# A table of band gap, density of states near the Fermi level and formation energy for crystals that contain arsenic

We worked through 7 crystals that contain arsenic in VASP, computing the band gap, density of states near the Fermi level and formation energy of each with r2SCAN+rVV10, and the results went into the table below.

\begin{tabular}{lrrrr}
\hline
crystal & structure & band gap (eV) & DOS within 0.2 eV of the Fermi level (states/eV per atom) & formation energy (eV/atom) \\
\hline
SbAs & P4/mmm & 0.0 & 0.450 & 0.202 \\
Ni2As2Se3S3 & R3 & 0.0 & 0.714 & -0.165 \\
Ga2In3Sb4As & R3m & 0.0 & 0.025 & -0.211 \\
NaSn2As2 & R-3m & 0.0 & 0.288 & -0.328 \\
GaBAsN & P3m1 & 0.0 & 0.206 & -0.333 \\
NaMg2As2 & R-3m & 0.0 & 0.296 & -0.466 \\
TiAs & rock salt & 0.0 & 0.754 & -0.982 \\
\hline
\end{tabular}

SbAs stood out with the highest formation energy of the set, 0.202 eV/atom, and TiAs with the lowest formation energy, -0.982 eV/atom. Here density of states near the Fermi level did not follow formation energy in either direction in any clear way.